Ionisation energy, band gap and electron affinity of films that contain barium

This page collects calculated ionisation energy, band gap and electron affinity for 6 films that contain barium. The calculations were carried out in VASP 6.6.1 at the PBEsol level.

\begin{tabular}{lrrrrr}
\hline
crystal & crystal structure & film & ionisation energy (eV) & band gap (eV) & electron affinity (eV) \\
\hline
Ba2TaBiO6(010) & C2/m & 9.0 Å & 4.44 & 0.8 & 3.611 \\
BaHfS3(11-20) & P3m1 & 8.9 Å & 4.30 & 1.7 & 2.550 \\
BaS(110) & – & 11 Å, Ba at the surface & 3.72 & 1.5 & 2.196 \\
BaZnF4(110) & Cmc2\_1 & 4.0 Å & 6.84 & 4.9 & 1.942 \\
BaLa2ZrO6(001) & P2\_1/c & 9.0 Å & 4.34 & 2.6 & 1.750 \\
Ba3Lu2O6(101) & I4/mmm & 8.4 Å & 4.16 & 2.7 & 1.444 \\
\hline
\end{tabular}

The largest band gap in the table is found for BaZnF4(110) (4.9 eV), the smallest for Ba2TaBiO6(010) (0.8 eV). Crystals with a larger electron affinity tend to have a smaller band gap. BaHfS3(11-20) and BaS(110) go against this. Although the electron affinity of BaHfS3(11-20) (2.550 eV) is larger than that of BaS(110) (2.196 eV), a larger band gap is obtained for BaHfS3(11-20): 1.7 eV against 1.5 eV.